## Table of maximum zone-centre phonon frequency without LO shift, formation energy and volume per atom: crystals of space group Amm2

For 16 crystals of space group Amm2, the maximum zone-centre phonon frequency without LO shift, formation energy and volume per atom below were computed with PET-MAD-S 1.6 using UPET 0.3.1.

```
crystal     max. phonon at Γ, no LO shift (cm⁻¹)  formation energy (eV/atom)  volume per atom (Å³)
Zr3TiN2                                    543.4                     −1.4056                15.155
Hf2TiNbN2                                  596.9                     −1.3251                14.109
Hf2TiMoN2                                  625.0                     −1.2163                13.656
HfPN3                                     1093.8                     −1.0771                14.245
Ta2Nb3C2N3                                 603.5                     −1.0134                11.131
TaWMoN3                                    541.6                     −0.6539                10.330
Ti3Mo3Si4                                  491.5                     −0.6494                14.586
MgCd2HgTe4                                 251.3                     −0.6173                34.868
In5PS4Cl2                                  519.9                     −0.5690                28.335
Na4Au2SbAs                                 211.4                     −0.5655                24.299
V2W5N7                                     607.9                     −0.5507                 9.752
Al4SbAs3                                   369.9                     −0.4938                24.520
TiVSi4                                     475.3                     −0.4300                13.353
In3TlAs3P                                  287.4                     −0.2582                28.269
Nb2PtW                                     222.3                     −0.2117                16.816
Ag3Sn4                                     155.9                      0.1426                22.728
```

Crystals with a higher maximum zone-centre phonon frequency without LO shift mostly have a smaller volume per atom. The trend fails for HfPN3 against TaWMoN3. With the higher maximum zone-centre phonon frequency without LO shift (1093.8 cm⁻¹ against 541.6 cm⁻¹), HfPN3 has the larger volume per atom (14.245 Å³ against 10.330 Å³). Of all entries, MgCd2HgTe4 has the largest volume per atom, at 34.868 Å³, while V2W5N7 has the smallest, at 9.752 Å³.